For 15 crystals with the Heusler structure, the lattice parameter a and bulk modulus were calculated with MACE-MPA-0 using MACE 0.3.16. The results are given in the table below.

| crystal | a (Å) | bulk modulus (GPa) |
|---|---|---|
| BeFeCo2 | 5.49 | 196 |
| Ac2ZnSn | 8.05 | 37 |
| GdLuIn2 | 7.51 | 57 |
| FeRu2Sn | 6.24 | 195 |
| MnInCu2 | 6.23 | 110 |
| TiNbMo2 | 6.42 | 182 |
| Ca2LiTl | 7.73 | 23 |
| CrGaCo2 | 5.73 | 173 |
| Al2FeCo | 5.71 | 179 |
| LiPd2Sn | 6.35 | 94 |
| LuMgHg2 | 7.10 | 58 |
| LiMg2Ga | 6.66 | 32 |
| Al2CoCu | 5.79 | 166 |
| LiRu2W | 6.04 | 239 |
| CoRu2Sn | 6.16 | 199 |

The lattice parameter a tended to be smaller where the bulk modulus was higher, with some exceptions. An exception was FeRu2Sn, whose bulk modulus of 195 GPa exceeded the 166 GPa of Al2CoCu, while its lattice parameter a of 6.24 Å was larger than the 5.79 Å of Al2CoCu. A mean bulk modulus of 211 GPa was found for the 3 crystals that contain ruthenium, against 109 GPa for the others. Among these crystals, the bulk modulus reached its maximum of 239 GPa for LiRu2W and its minimum of 23 GPa for Ca2LiTl.